### Table of outward shift of the neighbours and maximum shift of a host atom for point defects in crystals that contain oxygen

Calculated values of the outward shift of the neighbours and maximum shift of a host atom follow for 13 point defects in crystals that contain oxygen. The method is MACE-MPA-0, and the program is MACE 0.3.16.

| crystal | crystal structure | defect | mean outward shift of neighbours (Å) | max. shift of a host atom (Å) |
|---|---|---|---|---|
| AlPO4 | I-4 | Al vacancy, −1% biaxial strain in the (001) plane, cell of 29 atoms | -0.156 | 0.952 |
| LaAl2BiO6 | I-42m | Al vacancy, cell of 39 atoms | 0.112 | 0.598 |
| LiH3C3N3ClO3 | R3m | O vacancy, cell of 27 atoms | 0.068 | 0.472 |
| Sr2HfSnO6 | I4/m | Sr vacancy, cell of 29 atoms | 0.133 | 0.267 |
| Ba2ZrTaO6 | Fm-3m | Ta vacancy, cell of 39 atoms | 0.162 | 0.262 |
| Zn4GeSnO8 | F-43m | O vacancy (1-fold site), cell of 27 atoms | -0.111 | 0.223 |
| TiIr2WO8 | Immm | O vacancy (next to 2 Ir and 1 Ti), cell of 23 atoms | -0.025 | 0.191 |
| ReW2O9 | Cmmm | O vacancy (site 3 of 4), cell of 23 atoms | 0.031 | 0.190 |
| ScInCu2O4 | P-3m1 | In vacancy, cell of 31 atoms | 0.172 | 0.173 |
| SiO2 | P4_2/mnm | O vacancy, cell of 23 atoms | 0.039 | 0.124 |
| ScAgO2 | P6_3/mmc | Ag-on-Sc antisite, cell of 32 atoms | 0.102 | 0.102 |
| LiAlO2 | R-3m | Li vacancy, cell of 27 atoms | 0.046 | 0.065 |
| TiVO4 | P-42_1m | V-on-Ti antisite, cell of 24 atoms | -0.008 | 0.021 |

The maximum shift of a host atom ranges from 0.021 Å for the V-on-Ti antisite in TiVO4 to 0.952 Å for the Al vacancy in AlPO4. In this table, the maximum shift of a host atom and the outward shift of the neighbours show no clear relation.